Using SIESTA with LDA, density, formation energy and volume per atom were computed for 10 crystals of two elements, and these values make up the table below.

| crystal | structure | density (g/cm³) | formation energy (eV/atom) | volume per atom (Å³) |
|---|---|---|---|---|
| AlN | WC type | 3.9 | -1.1334 | 8.7 |
| V2C | Fd-3m | 6.0 | -0.4495 | 10.6 |
| Ir2P | antifluorite | 16.5 | -0.4170 | 14.0 |
| Al3Pt2 | P-3m1 | 10.0 | -0.9797 | 15.7 |
| Cu3S4 | Fd-3m | 4.8 | -0.1593 | 15.8 |
| Zn3P2 | Pn-3m | 5.0 | 0.0593 | 17.1 |
| Ge3C | P-3m1 | 5.5 | 0.5638 | 17.3 |
| HgS | NiAs type | 9.5 | -0.2738 | 20.3 |
| CuI | P-3m1 | 6.4 | -0.3702 | 24.8 |
| Mg2Bi | P6/mmm | 5.7 | 0.0158 | 25.1 |

Reading down the column, Mg2Bi has the largest volume per atom, 25.1 Å³, and AlN the smallest, 8.7 Å³. As a rule, though not without exceptions, a larger volume per atom goes together with a higher formation energy in this table.

Against the tendency, CuI combines a larger volume per atom than Zn3P2 (24.8 Å³ against 17.1 Å³) with a formation energy that is lower (-0.3702 eV/atom against 0.0593 eV/atom). Both Al3Pt2 and Cu3S4 have close values of volume per atom (15.7 Å³ and 15.8 Å³), yet Al3Pt2 has a formation energy of -0.9797 eV/atom and Cu3S4 one of -0.1593 eV/atom.